Calculated values of energy above the bulk and ionisation energy are reported here for 14 sheets that contain tellurium. They were obtained with VASP at the rev-vdW-DF2 level.

```
crystal              form  energy above the bulk (J/m²)  ionisation energy (eV)
Sc4Te5Se         2 layers                         0.347                   5.506
ScSiTe3          2 layers                         0.302                   5.469
BiSb3Te3Se3  single layer                         0.357                   5.380
Sc2Te2Se         2 layers                         0.360                   5.362
BiSbTe2Se    single layer                         0.345                   5.341
BiSb3Te6     single layer                         0.320                   5.274
VTe2         single layer                         0.396                   5.247
Bi3SbTe6         2 layers                         0.343                   5.192
SnSb2Te4     single layer                         0.363                   5.107
CrGeTe3      single layer                         0.317                   5.089
MoTe2            3 layers                         0.370                   5.017
GaTe             3 layers                         0.251                   4.928
Ge4TeSe3     single layer                         0.435                   4.591
SnTe             2 layers                         0.304                   4.495
```

The energy above the bulk ranges from 0.251 J/m² for GaTe to 0.435 J/m² for Ge4TeSe3. No clear relation between the ionisation energy and the energy above the bulk is apparent in this table. With an ionisation energy of 5.274 eV for BiSb3Te6 and 5.247 eV for VTe2, the two crystals are almost equal in this respect, but the energy above the bulk is 0.320 J/m² for BiSb3Te6 and 0.396 J/m² for VTe2.